### Crystals of three elements: elastic constant C11 and volume per atom

The entries in the table are the elastic constant C11 and volume per atom of 10 crystals of three elements, computed with CHGNet 0.3.0+D3(BJ) in the chgnet package. The mean atomic mass in the table is not a result of the calculations but follows directly from the chemical formula.

```
crystal   structure  C11 (GPa)  mean atomic mass (u)  volume per atom (Å³)
Zn2SeS          R3m     106.97                 60.45                  21.1
BiClO        P4/nmm      94.33                 86.81                  18.4
Al2SeS        P-3m1      92.73                 41.25                  21.8
BiBrO        P4/nmm      81.54                101.63                  20.7
Hg2SeS          R3m      68.45                128.05                  27.5
BiIO         P4/nmm      65.22                117.29                  24.6
Cd2SeS          R3m      52.82                 83.96                  26.9
Mg2SeS          R3m      48.61                 39.91                  24.0
Bi2Te2S        R-3m      44.63                141.04                  30.4
Bi2Te2Se       R-3m      43.22                150.43                  31.7
```

- There is a general tendency in the table for the elastic constant C11 to be lower when the volume per atom is larger.
- Hg2SeS and Mg2SeS show that the rule can fail. The volume per atom is larger for Hg2SeS (27.5 Å³) than for Mg2SeS (24.0 Å³), whereas the elastic constant C11 is higher for Hg2SeS (68.45 GPa) than for Mg2SeS (48.61 GPa).
- The elastic constant C11 ranges from 43.22 GPa for Bi2Te2Se to 106.97 GPa for Zn2SeS.